For 8 sheets that contain selenium I ran optB88-vdW calculations in VASP 6.6.1 to get the minimum direct gap, electron affinity and ionisation energy. The values are in the table. The crystal structures had been relaxed with PBE+D3(BJ) before these calculations.

```
crystal       form  minimum direct gap (eV)  electron affinity (eV)  ionisation energy (eV)
WSe2      2 layers                    1.621                   3.950                   5.203
Mo2SeS3   2 layers                    1.581                   4.186                   5.223
WMoSe4    3 layers                    1.229                   4.209                   5.171
PtSe2     2 layers                    0.765                   4.876                   5.069
InSe      3 layers                    0.800                   4.977                   5.709
Sb2Se3    2 layers                    0.350                   5.128                   5.414
ZrHf2Se6  4 layers                    1.169                   5.396                   5.700
SnSeS     5 layers                    0.863                   5.601                   6.304
```

- The ionisation energy and the electron affinity tend to rise together in this table, although a few rows break the pattern.
- WSe2 and PtSe2 do not fit the trend: ionisation energy 5.203 eV against 5.069 eV, yet electron affinity 3.950 eV against 4.876 eV, so the electron affinity of WSe2 is smaller.
- The ionisation energy of SnSeS, 6.304 eV, is the highest ionisation energy here, while that of PtSe2, 5.069 eV, is the lowest ionisation energy.